Listed are 12 point defects in crystals that contain germanium with their change in volume per atom and distance to the site's neighbours, as calculated in VASP with r2SCAN.

| crystal | crystal structure | defect | change in volume (%) | mean distance to neighbours (Å) |
|---|---|---|---|---|
| Ge3Sn3TeSe5 | P3m1 | Pb-doped, cell of 36 atoms | 0.523 | 3.183 |
| Nb3Ge | Pm-3n | 25% Bi | 3.393 | 2.987 |
| SiGe5Sn2 | P3m1 | 25% Sb | 1.127 | 2.661 |
| Ge2Sn | P3m1 | Si-doped, cell of 24 atoms | -0.494 | 2.588 |
| Si3Ge4Sn | Pmm2 | 6.25% As | 0.146 | 2.547 |
| Si5GeSn2 | R3m | P-doped, cell of 32 atoms | -0.250 | 2.429 |
| Si4Ge | Cm | 25% Ga | 0.233 | 2.407 |
| Si7Ge | I-42m | P-doped, cell of 32 atoms | -0.802 | 2.341 |
| Si3Ge5Sn2 | C2 | 6.67% C | -4.094 | 2.132 |
| GeSiC2 | P-4m2 | Ga-doped, cell of 32 atoms | 0.327 | 2.012 |
| Ge2SiN4 | P2_1/m | 12.5% O | 3.195 | 1.907 |
| GeO2 | P3_121 | 11.1% Ga | 0.520 | 1.837 |

In change in volume per atom, the table spanned -4.094 % (Si3Ge5Sn2 with 6.67% C) to 3.393 % (Nb3Ge with 25% Bi). Across these crystals, the change in volume per atom showed no clear dependence on the distance to the site's neighbours.